**Calculated density and band gap for crystals of space group I-4m2 that contain selenium**

Listed below are 13 crystals of space group I-4m2 that contain selenium with their density and band gap, all calculated in VASP with PBE.

```
crystal,density (g/cm³),band gap (eV)
GaBiTe2Se,5.0,0.0
CdHg2Se3,6.8,0.0
Cd3Hg2Se5,6.2,0.0
Cd3Te2Se,5.4,0.5
ZnCd2Se3,5.3,0.6
Zn2CdSe3,5.2,0.8
MgZn2TeSe2,4.6,1.2
Zn2BeSe3,4.9,1.8
Be3Te2Se,4.8,2.0
Be3TeSe2,4.5,2.2
Zn2Be3Se5,4.6,2.4
ZnBe2Se3,4.6,2.6
Be3Se2S,3.7,2.7
```

In most cases, a crystal with a larger band gap has a lower density. Cd3Te2Se runs against this: its band gap is larger than that of GaBiTe2Se (0.5 eV against 0.0 eV), yet its density is higher (5.4 g/cm³ against 5.0 g/cm³).

A further exception: Be3Te2Se has a larger band gap than MgZn2TeSe2 (2.0 eV against 1.2 eV), while the density of Be3Te2Se (4.8 g/cm³) is higher than that of MgZn2TeSe2 (4.6 g/cm³). The density ranges from 3.7 g/cm³ for Be3Se2S to 6.8 g/cm³ for CdHg2Se3.